Shown below are 17 crystals of two elements with their volume per atom and density of states near the Fermi level. All values were calculated with optB88-vdW using CP2K 2026.2.

\begin{tabular}{lrr}
\hline
crystal & volume per atom (Å³) & DOS within 0.2 eV of the Fermi level (states/eV per atom) \\
\hline
AuPt2 (I4/mmm) & 16.527 & 1.340 \\
AlCo (CsCl type) & 11.414 & 0.411 \\
TiS (WC type) & 15.054 & 0.228 \\
HfRu (CsCl type) & 16.942 & 0.247 \\
CaAl2 (cubic Laves) & 21.432 & 0.476 \\
YAu2 (I4/mmm) & 21.105 & 0.368 \\
IrRu (WC type) & 14.252 & 0.976 \\
TaPd2 (Immm) & 15.867 & 0.598 \\
AlRh (CsCl type) & 13.572 & 0.310 \\
ScAu (CsCl type) & 19.454 & 0.759 \\
SrSi (Cmcm) & 27.375 & 0.347 \\
Zr2C (CdI2 type) & 17.239 & 0.725 \\
Nb2Mo3 (I4/mmm) & 16.780 & 0.546 \\
PdPt2 (I4/mmm) & 15.697 & 2.007 \\
Ni3Sn (I4/mmm) & 13.232 & 0.691 \\
SrGa2 (P6/mmm) & 26.339 & 0.462 \\
CaSi (Cmcm) & 23.461 & 0.415 \\
\hline
\end{tabular}

There is no obvious connection here between the volume per atom and the density of states near the Fermi level.